Results for crystals that contain aluminium: volume per atom, elastic constant C44 and Young's modulus

Below are 7 crystals that contain aluminium. For each, the volume per atom, elastic constant C44 and Young's modulus were calculated. The calculations used optB88-vdW in CP2K 2026.2.

```
crystal      structure  volume per atom (Å³)  C44 (GPa)  Young's modulus (GPa)
AlN        zinc blende                  10.6     187.32                 310.67
YScAlN3           P3m1                  11.5     113.22                 272.45
AlAs       zinc blende                  23.5      53.50                 103.71
AlIn2Sb2P        I-4m2                  31.1      31.89                  62.54
Al2PN             P3m1                  15.3      55.55                 160.65
InAlN2            P3m1                  13.3      61.88                 193.48
AlGaBi2           P3m1                  33.7      16.69                  51.93
```

- For AlN, the elastic constant C44 is 187.32 GPa. No other crystal here reaches that. At the other end stands AlGaBi2, with 16.69 GPa.
- The order by elastic constant C44 is the order by volume per atom turned around.
- The mean elastic constant C44 is 104.49 GPa for the 4 crystals that contain nitrogen. It is 34.03 GPa for the remaining ones.